# Computed density of states near the Fermi level and mean nearest-neighbour distance of selected crystals that contain aluminium

We calculated the density of states near the Fermi level and mean nearest-neighbour distance of 10 crystals that contain aluminium with r2SCAN, using VASP. The results are collected in the table. The mean atomic mass is given by the formula of each crystal and was not computed.

| crystal | DOS within 0.2 eV of the Fermi level (states/eV per atom) | mean nearest-neighbour distance (Å) | mean atomic mass (u) |
|---|---|---|---|
| Zr2Al (I4/mcm) | 1.00 | 2.8523 | 69.8 |
| Ba3Al2In2 (Immm) | 0.94 | 3.1186 | 99.4 |
| Al2Ni5Cu (I4/mmm) | 0.71 | 2.4867 | 51.4 |
| Mn3AlC (Pm-3m) | 0.55 | 2.1441 | 40.8 |
| Al5PtW2 (P4/mmm) | 0.50 | 2.7129 | 87.2 |
| Mg2AlTl (F-43m) | 0.41 | 3.0680 | 70.0 |
| Al3Ni (P-6m2) | 0.39 | 2.5384 | 34.9 |
| Al3Ni2Pt (Fmm2) | 0.38 | 2.4163 | 65.6 |
| Zr5AlSiC3 (R3m) | 0.32 | 2.4273 | 54.7 |
| ScAl2InAs4 (P4/mmm) | 0.28 | 2.7125 | 64.2 |

The mean nearest-neighbour distance ranges from 2.1441 Å for Mn3AlC to 3.1186 Å for Ba3Al2In2. As a rule, the mean atomic mass is higher where the mean nearest-neighbour distance is larger, though the rule is not strict. One exception is Al3Ni. Its mean nearest-neighbour distance is larger than that of Al3Ni2Pt (2.5384 Å against 2.4163 Å), and still its mean atomic mass, at 34.9 u, is lower than that of Al3Ni2Pt, at 65.6 u.